### Table of bulk modulus, longitudinal speed of sound and Debye temperature for crystals that contain platinum

For 13 crystals that contain platinum, the bulk modulus, longitudinal speed of sound and Debye temperature were calculated with SevenNet-0 using SevenNet 0.13.0, and the results are given below.

```
crystal,bulk modulus (GPa),longitudinal speed of sound (km/s),elastic Debye temperature (K)
NbPt2Mo5 (P-4m2),244,5.035,272.39
Cr3Pt2W3 (R32),268,4.637,250.26
CoPt (P4/mmm),213,4.431,296.24
Al7Pt3 (Im-3m),120,4.419,214.11
CoPtSiGe (Pmn2_1),147,4.302,248.41
AlCuPt (P3m1),153,4.178,229.12
Fe2CoNi2Pt3 (Cmmm),161,4.124,292.16
Fe2PdPt (Cmmm),129,4.102,303.84
TaPt6Mo (P-6m2),240,3.982,208.61
NiAg2Pt (P3m1),144,3.905,225.92
Ni2Pt2SiGe3 (Pm),129,3.877,197.13
PdPt2RuGe4 (Pm),124,3.772,202.54
MgCdPt4 (P-6),157,3.573,185.00
```

In this table, longitudinal speed of sound and Debye temperature tend to rise together. Cr3Pt2W3 has a higher longitudinal speed of sound than Fe2PdPt (4.637 km/s against 4.102 km/s), yet its Debye temperature is lower: 250.26 K against 303.84 K. A mean Debye temperature of 278.94 K holds for the 3 crystals that contain cobalt, and a mean of 228.89 K for all others.